## Table of mean nearest-neighbour distance and maximum zone-centre phonon frequency without LO shift for crystals that contain palladium

Calculations with PBE in CP2K 2026.2 gave the mean nearest-neighbour distance and maximum zone-centre phonon frequency without LO shift of 9 crystals that contain palladium. The table shows the results.

\begin{tabular}{lrrr}
\hline
crystal & structure & mean nearest-neighbour distance (Å) & max. phonon at Γ, no LO shift (cm⁻¹) \\
\hline
Li2PdI6 & I4/mmm & 2.977 & 198 \\
AgAuPd2 & Heusler & 2.788 & 170 \\
ZrTiPd2Sn2 & P-4m2 & 2.736 & 213 \\
PdSe2 & Pa-3 & 2.522 & 207 \\
Pd2Si & I4/mmm & 2.489 & 314 \\
PdPtSi & I-4m2 & 2.485 & 318 \\
PdSi & P4/nmm & 2.480 & 345 \\
PdIrSi2 & Pmm2 & 2.462 & 360 \\
Ag2PdH4 & I4/mmm & 1.868 & 1671 \\
\hline
\end{tabular}

Crystals with a higher maximum zone-centre phonon frequency without LO shift mostly have a smaller mean nearest-neighbour distance. An exception is Li2PdI6. Its maximum zone-centre phonon frequency without LO shift of 198 cm⁻¹ is higher than the 170 cm⁻¹ of AgAuPd2. Its mean nearest-neighbour distance of 2.977 Å is larger than the 2.788 Å of AgAuPd2.